Set: 12 crystals that contain platinum. Quantities: elastic constant C13 and bulk modulus. Source: EAM calculations in LAMMPS. Mean atomic mass comes from the formula, not from the calculations.

```
crystal        structure  C13 (GPa)  bulk modulus (GPa)  mean atomic mass (u)
Fe3Co2Pt           P-3m1        139                 229                 80.08
Fe4CoNiPt2           R3m        141                 224                 91.40
FeCo3Pt4           P-4m2        201                 223                126.62
Co3Pt3Mo2          P-4m2        194                 209                119.24
TaPt4               I4/m        207                 206                192.25
CoNiPdPt            P4mm        174                 196                104.78
CoNi2Pt             R-3m        124                 183                 92.85
Ni6Pt               R-3m        110                 179                 78.18
Co2Ni2Pt            R-3m        116                 176                 86.07
Fe2Co2Ni2PdPt        R3m        104                 163                 81.06
FeNi2Pt             R-3m        103                 162                 92.08
Ag5Pt              P-3m1         78                 118                122.41
```

In most cases, where the elastic constant C13 is higher, the bulk modulus is higher. TaPt4 goes against this. Its elastic constant C13 is higher than that of Fe3Co2Pt (207 GPa against 139 GPa). Yet its bulk modulus is lower (206 GPa against 229 GPa). The elastic constant C13 is highest for TaPt4 and lowest for Ag5Pt. The two values are 207 GPa and 78 GPa.